I ran RPBE calculations in SIESTA 5.4.2 for 6 point defects in crystals that contain chlorine, and the table gives their maximum gap near the Fermi level and maximum atomic spin moment. Before these calculations, I relaxed the crystal structures with PBEsol.

| crystal | crystal structure | defect | max. gap near the Fermi level (eV) | max. spin moment of an atom (μB) |
|---|---|---|---|---|
| Cs4IClF2 | P4/m | Se-doped, cell of 32 atoms | 3.414 | 0.78 |
| LuYCl6 | – | Te-doped, sheet, cell of 32 atoms | 2.620 | 0.90 |
| Cs3Rb3IBr2Cl3 | Cmm2 | Cs vacancy (next to 2 Br, 4 Cl, 4 Cs, 2 I and 2 Rb), cell of 35 atoms | 4.783 | 0.19 |
| CdHClO | P6_3mc | H vacancy, cell of 31 atoms | 2.207 | 0.85 |
| PbCl2 | – | 4.17% Te, sheet | 2.540 | 0.63 |
| K2BrCl | R-3m | Cl vacancy, cell of 27 atoms | 3.871 | 0.13 |

In this set, the Cs vacancy in Cs3Rb3IBr2Cl3 has the largest maximum gap near the Fermi level and the H vacancy in CdHClO the smallest maximum gap near the Fermi level, with values of 4.783 eV and 2.207 eV. Where the maximum atomic spin moment is larger, the maximum gap near the Fermi level is mostly smaller. Se-doped Cs4IClF2 does not follow this: its maximum atomic spin moment is larger than that of PbCl2 with 4.17% Te (0.78 μB against 0.63 μB), yet its maximum gap near the Fermi level is larger (3.414 eV against 2.540 eV).